Comparison of maximum atomic spin moment and band gap on the k-point mesh across crystals that contain chromium

For 15 crystals that contain chromium, the maximum atomic spin moment and band gap on the k-point mesh were calculated with r2SCAN in VASP 6.6.1. The results follow. Prior to the calculations, each structure was relaxed using PBE+U. A gap below 0.1 eV counts as zero.

\begin{tabular}{lrrr}
\hline
crystal & structure & max. spin moment of an atom (μB) & gap on the k-point mesh (eV) \\
\hline
Sc2Cr2O7 & I4\_1/amd & 2.07 & 0.0 \\
Ba2Sr3Cr5O15 & P4mm & 2.22 & 0.0 \\
K2MgCrF7 & Imma & 2.87 & 3.2 \\
CrNi2P2O8 & P2\_1/c & 3.72 & 0.7 \\
BaCr2P4O14 & P-1 & 2.87 & 2.7 \\
V2Zn2CrO8 & Cmce & 3.05 & 0.0 \\
RbZnCrF6 & Imma & 2.87 & 2.5 \\
BaCr4Cu3O12 & R-3 & 2.64 & 0.0 \\
Ba3CrPtO6 & C2/c & 3.62 & 1.6 \\
K2Zn2Cr2O7 & Pnn2 & 1.89 & 1.2 \\
Cs2KCrO3 & P2\_13 & 2.69 & 1.0 \\
Ba2V2CrO9 & P2\_1 & 1.13 & 0.3 \\
Cr6Cu2B4O17 & Cm & 2.87 & 0.5 \\
Na3Cr2BiO6 & C2/m & 2.91 & 1.4 \\
K6Cr2O7 & P2\_1/c & 1.79 & 1.7 \\
\hline
\end{tabular}

The data give no clear trend of band gap on the k-point mesh with maximum atomic spin moment. K2MgCrF7 and Na3Cr2BiO6 have nearly the same maximum atomic spin moment, 2.87 μB and 2.91 μB, but clearly different band gaps on the k-point mesh, 3.2 eV and 1.4 eV.